Substitution energy and change in volume per atom of point defects in crystals that contain mercury

This table covers 14 point defects in crystals that contain mercury. It gives their substitution energy and change in volume per atom, calculated with r2SCAN. The program was VASP.

```
crystal     crystal structure                      defect  substitution energy (eV)  change in volume (%)
CdHgS2                    R3m  Cu-doped, cell of 28 atoms                      0.37                −2.913
HgS               zinc blende   N-doped, cell of 32 atoms                      3.61                −2.827
CdHg2Te3                 P3m1  As-doped, cell of 24 atoms                      1.10                −2.310
Cu2HgSnS4               I-42m  Ga-doped, cell of 32 atoms                     −0.78                −1.750
ZnHgS2                    R3m  Cu-doped, cell of 28 atoms                      1.81                −1.087
HgSe              zinc blende  As-doped, cell of 32 atoms                      1.16                −0.481
KHgAs                P6_3/mmc  Al-doped, cell of 24 atoms                      0.14                −0.360
Cd3HgSe2S2               Pmm2   P-doped, cell of 32 atoms                      1.94                −0.156
ZnHgSe2                  P3m1  Sb-doped, cell of 32 atoms                      1.51                 0.640
K4HgP2                   R-3m  Rb-doped, cell of 28 atoms                      0.07                 0.846
Hg2SeS                   P3m1  Br-doped, cell of 36 atoms                     −0.25                 1.486
Hg4Se3S                  P3m1  Sb-doped, cell of 32 atoms                      1.19                 1.589
Hg3S2Cl2                I2_13  As-doped, cell of 28 atoms                      1.44                 1.616
HgPt2Se3                P-3m1  In-doped, cell of 36 atoms                      0.36                 1.858
```

In this table the change in volume per atom and the substitution energy show no clear relation. The change in volume per atom is largest for In-doped HgPt2Se3, 1.858 %, and smallest for Cu-doped CdHgS2, −2.913 %. Of the crystals listed, 3 contain cadmium. Mean change in volume per atom: −1.793 %. Mean for the remainder: 0.139 %. We treat neutral defects only. The reference for exchanged atoms is the pure elements.